### Defect formation energy, outward shift of the neighbours and maximum shift of a host atom of point defects in crystals that contain titanium

The table below lists defect formation energy, outward shift of the neighbours and maximum shift of a host atom for 9 point defects in crystals that contain titanium, calculated with MACE-MPA-0 in MACE 0.3.16.

```
crystal    crystal structure                                                             defect  defect formation energy (eV)  mean outward shift of neighbours (Å)  max. shift of a host atom (Å)
CdTiO3                  Imma                                       Ti vacancy, cell of 39 atoms                         14.22                                  0.13                          0.570
BaTiO3                    Pm                                       Ti vacancy, cell of 29 atoms                         13.50                                  0.21                          0.437
Ba2TiNbO6             P4/mmm                O vacancy (next to 1 Nb and 1 Ti), cell of 29 atoms                          5.88                                  0.06                          0.112
Ti4CN3                 Pm-3m                 Ti vacancy (next to 2 C and 4 N), cell of 31 atoms                          4.99                                  0.05                          0.051
ZrTi3N4                Pm-3m                                       Zr vacancy, cell of 31 atoms                          3.44                                 -0.03                          0.103
HfTiSi4               P2_1/m                         Si vacancy (site 2 of 4), cell of 23 atoms                          1.78                                  0.00                          0.098
TiSi                    Cmmm                                Ti-on-Si antisite, cell of 32 atoms                          1.47                                  0.00                          0.151
TiCoNiSi6               P3m1  Co-on-Si antisite (next to 3 Co, 6 Si and 1 Ti), cell of 36 atoms                          0.46                                 -0.05                          0.136
TiTaO4                  Cmmm                                Ti-on-Ta antisite, cell of 24 atoms                         -1.48                                  0.01                          0.104
```

Of all entries, the Ti vacancy in BaTiO3 has the largest outward shift of the neighbours, at 0.21 Å. The Co-on-Si antisite in TiCoNiSi6 has the smallest, at -0.05 Å. As a rule, defect formation energy and outward shift of the neighbours go up together here: a higher defect formation energy mostly comes with a larger outward shift of the neighbours. The tendency breaks for the Zr vacancy in ZrTi3N4 and the Ti-on-Ta antisite in TiTaO4. Although the defect formation energy of the Zr vacancy in ZrTi3N4 (3.44 eV) is higher than that of the Ti-on-Ta antisite in TiTaO4 (-1.48 eV), the outward shift of the neighbours of the Zr vacancy in ZrTi3N4 (-0.03 Å) is smaller than that of the Ti-on-Ta antisite in TiTaO4 (0.01 Å). The 4 crystals that contain oxygen have a mean outward shift of the neighbours of 0.10 Å, the rest a mean of -0.01 Å. All defects are neutral. Energies refer to atoms exchanged with the pure elements.